Computed volume per atom and density of states near the Fermi level of crystals of three elements

The table lists volume per atom and density of states near the Fermi level for 9 crystals of three elements, all calculated with vdW-DF-cx in SIESTA.

```
crystal           volume per atom (Å³)  DOS within 0.2 eV of the Fermi level (states/eV per atom)
Sc2AlSb3 (P-6m2)                 25.05                                                      0.294
CoNiSn8 (C222)                   22.64                                                      0.526
VWS4 (Cm)                        17.07                                                      0.508
NiIrGe2 (P2_1/m)                 14.82                                                      0.303
CuAg2Sn (Pmm2)                   17.27                                                      0.272
TiMoN2 (Pmm2)                     9.73                                                      0.077
Li2AlRh (F-43m)                  13.57                                                      0.335
NiPtGe2 (Pmc2_1)                 15.00                                                      0.302
Li2GaRh (F-43m)                  13.43                                                      0.334
```

In this set, volume per atom and density of states near the Fermi level appeared unrelated.